The table lists the calculated ionisation energy, electron affinity and band gap of 12 films with (100) faces, obtained at the BLYP level with SIESTA. Before these calculations, the crystal structures had been relaxed with PBE.

| crystal | crystal structure | film | ionisation energy (eV) | electron affinity (eV) | band gap (eV) |
|---|---|---|---|---|---|
| Sc2GeTe3Se(100) | Imm2 | 8.7 Å | 4.33 | 3.8 | 0.521 |
| As2Te3(100) | C2/m | 20.9 Å | 4.42 | 3.9 | 0.566 |
| Ga2InAsP2(100) | Imm2 | 6.1 Å | 4.77 | 4.2 | 0.603 |
| Ga3SbAs2(100) | I-4m2 | 4.2 Å | 4.52 | 3.5 | 0.993 |
| Ga5Sb2As2P(100) | Imm2 | 4.2 Å | 4.72 | 3.4 | 1.341 |
| TiSiO4(100) | Cmmm | 12.6 Å | 7.31 | 6.0 | 1.356 |
| Si5Ge(100) | I-4m2 | 7.8 Å, H-capped | 4.50 | 3.1 | 1.414 |
| ScSnSe2I(100) | I-4m2 | 4.5 Å | 5.38 | 3.8 | 1.613 |
| AlGa2InO6(100) | – | 12 Å, In at the surface | 6.48 | 4.2 | 2.316 |
| AlGaO3(100) | – | 12 Å, Al at the surface | 6.65 | 3.7 | 2.997 |
| ScAlGa2O6(100) | – | 12 Å, Sc at the surface | 6.27 | 2.9 | 3.364 |
| Al2O3(100) | C2/m | 17.4 Å | 6.66 | 2.2 | 4.445 |

No crystal in the table exceeded the band gap of Al2O3(100), which came to 4.445 eV, and none fell below the 0.521 eV of Sc2GeTe3Se(100). Crystals with a higher ionisation energy mostly had a larger band gap as well. One exception was TiSiO4(100) compared with ScAlGa2O6(100). Its ionisation energy was higher, at 7.31 eV versus 6.27 eV, but its band gap, at 1.356 eV, was smaller than the 3.364 eV of ScAlGa2O6(100). Among the 4 crystals that contain aluminium, the band gap averaged 3.280 eV, against 1.051 eV among the rest.